# Table of minimum direct gaps for crystals of space group R-3m

For 18 crystals of space group R-3m, the minimum direct gaps were calculated with PBE0@PBE, using GPAW, and are collected in the table below. The crystal structures were relaxed beforehand with PBEsol. The mean atomic mass is simply worked out from the formula, not obtained from the calculations.

| crystal | mean atomic mass (u) | minimum direct gap (eV) |
|---|---|---|
| MgPbSe2 | 97.36 | 1.88 |
| LiBiSe2 | 93.47 | 1.97 |
| Cs2Cd2Br3F3 | 78.73 | 2.74 |
| LuTlSe2 | 134.32 | 3.05 |
| InAgO2 | 63.67 | 3.27 |
| CsYTe2 | 119.25 | 3.44 |
| KLaTe2 | 108.30 | 3.52 |
| RbYTe2 | 107.39 | 3.66 |
| LuTlS2 | 110.87 | 3.86 |
| Mg3ZnSn2O8 | 35.98 | 3.88 |
| MgSnN2 | 42.76 | 3.89 |
| MgZrN2 | 35.89 | 3.98 |
| KLaSe2 | 83.99 | 4.20 |
| KLuS2 | 69.55 | 4.97 |
| Pb3P2O8 | 62.43 | 5.56 |
| Li2HCl | 12.58 | 5.80 |
| K2CaC2O6 | 21.66 | 7.30 |
| KLuF4 | 48.34 | 10.62 |

As a tendency, a larger minimum direct gap goes with a lower mean atomic mass. A few crystals may depart from it. Not every pair follows the tendency. LuTlS2 has the larger minimum direct gap (3.86 eV, compared with 2.74 eV for Cs2Cd2Br3F3), yet its mean atomic mass is higher (110.87 u, compared with 78.73 u).